**Crystals of four elements: mean nearest-neighbour distance, formation energy and density**

The calculations cover 14 crystals of four elements. They were run with PBEsol in VASP 6.6.1. The table collects the resulting mean nearest-neighbour distance, formation energy and density.

```
crystal,structure,mean nearest-neighbour distance (Å),formation energy (eV/atom),density (g/cm³)
TiCuRuW,P4mm,2.5838,0.039,11.8
Cd5HgSe4S2,P3m1,2.5899,-0.509,5.8
Cd3HgSeS3,Pm,2.5440,-0.496,5.7
Al2CoNiO6,R3,1.8690,-1.993,5.1
TaNbCo2Ru2,Imm2,2.5464,-0.143,12.0
Al2Ga2Bi3Sb,Pm,2.8359,0.073,7.4
Ti4CdP4S,I4/mmm,2.4040,-0.634,4.1
Hg5PbSe4S2,Cm,2.6103,-0.191,7.7
V2Mo2Si5Ge3,Amm2,2.5784,-0.417,6.7
HfNbSiGe,Pmm2,2.6390,-0.444,9.2
GaB3Sb3P,R3m,2.1756,0.302,5.6
KLiNbCl6,F-43m,2.6153,-1.482,2.6
TiTaNbRu3,Amm2,2.6348,-0.413,11.5
AlInB4N6,Cm,1.6360,-0.758,4.7
```

A higher density usually means a higher formation energy in this table. The link is a tendency, not an exact one. One exception is HfNbSiGe against GaB3Sb3P. HfNbSiGe has the higher density (9.2 g/cm³ against 5.6 g/cm³). Yet its formation energy is lower: −0.444 eV/atom against 0.302 eV/atom. Of all crystals in the table, GaB3Sb3P has the highest formation energy, at 0.302 eV/atom. The lowest formation energy belongs to Al2CoNiO6, at −1.993 eV/atom.